**Computed band gap, ionisation energy and electron affinity for films that contain silicon**

We calculated the band gap, ionisation energy and electron affinity of 6 films that contain silicon with PBE+D3(BJ), using VASP 6.6.1, and the results are given below. The structures had been relaxed beforehand with LDA.

| crystal | crystal structure | film | band gap (eV) | ionisation energy (eV) | electron affinity (eV) |
|---|---|---|---|---|---|
| SiC(110) | zinc blende | 4.6 Å, H-capped | 2.7 | 5.2 | 2.564 |
| SiGe3(10-10) | P6_3mc | 13.6 Å, H-capped | 0.7 | 4.3 | 3.663 |
| SiGeSn2(11-20) | R3m | 8.4 Å, H-capped | 0.8 | 4.5 | 3.677 |
| Si2GeN4(010) | P2_1/m | 5.9 Å | 1.7 | 6.1 | 4.412 |
| SiGe2C(11-20) | R3m | 3.5 Å | 0.7 | 4.8 | 4.131 |
| MgSiO3(10-11) | R-3 | 3.9 Å | 2.9 | 5.2 | 2.322 |

Crystals with a larger band gap mostly had a higher ionisation energy as well. One exception was MgSiO3(10-11): its band gap was larger than that of Si2GeN4(010) (2.9 eV against 1.7 eV), yet its ionisation energy was lower (5.2 eV against 6.1 eV).